# Exercise: mean nearest-neighbour distance and density for crystals of the Cu3Au type

The table holds calculated mean nearest-neighbour distance and density for 7 crystals of the Cu3Au type. The method was r2SCAN+rVV10, and the program was VASP.

| crystal | mean nearest-neighbour distance (Å) | density (g/cm³) |
|---|---|---|
| LuTl3 | 3.30 | 12.900 |
| ZrZn3 | 2.84 | 7.335 |
| ZrCd3 | 3.09 | 8.534 |
| ZnPt3 | 2.75 | 18.373 |
| Mn3Pb | 2.94 | 8.633 |
| Al3Pb | 3.07 | 5.857 |
| ZrHg3 | 3.11 | 13.531 |

Of all the crystals, LuTl3 has the largest mean nearest-neighbour distance. It is 3.30 Å. At the other end stands ZnPt3, with 2.75 Å. Compare the mean nearest-neighbour distance with the density. No clear pattern appears. Going down the group in ZrZn3 2.84 Å, ZrCd3 3.09 Å, ZrHg3 3.11 Å, the mean nearest-neighbour distance rises step by step.